Calculations with PBEsol in the unnamed plane-wave code give the minimum optical phonon frequency and elastic constant C44 of 10 crystals of space group I4/mmm. The table collects the results.

| crystal | min. optical phonon at Γ (cm⁻¹) | C44 (GPa) |
|---|---|---|
| Al3InN4 | 191.7 | 221 |
| Zr2HfCN2 | 158.9 | 156 |
| NbPt8 | 91.5 | 125 |
| Nb3CN2 | 126.2 | 113 |
| TiMo8 | 149.3 | 96 |
| Ta8W | 81.8 | 80 |
| V8Pt | 129.7 | 60 |
| NbRu2 | 74.5 | 49 |
| Sc2Al2As3N | −124.9 | 45 |
| Zr4P4C | 28.5 | 0 |

The elastic constant C44 spans a range from 0 GPa for Zr4P4C to 221 GPa for Al3InN4. A trend is visible. Crystals with a higher minimum optical phonon frequency mostly show a higher elastic constant C44. Compare TiMo8 and NbPt8. The minimum optical phonon frequency of TiMo8 is higher, at 149.3 cm⁻¹ against 91.5 cm⁻¹. Yet its elastic constant C44 is lower: 96 GPa against 125 GPa. Consider the 4 crystals that contain nitrogen. Their mean elastic constant C44 is 134 GPa. The remaining crystals average 68 GPa. Negative values in this phonon table should be read as imaginary frequencies. Where such a frequency appears, the structure is not stable in the form given.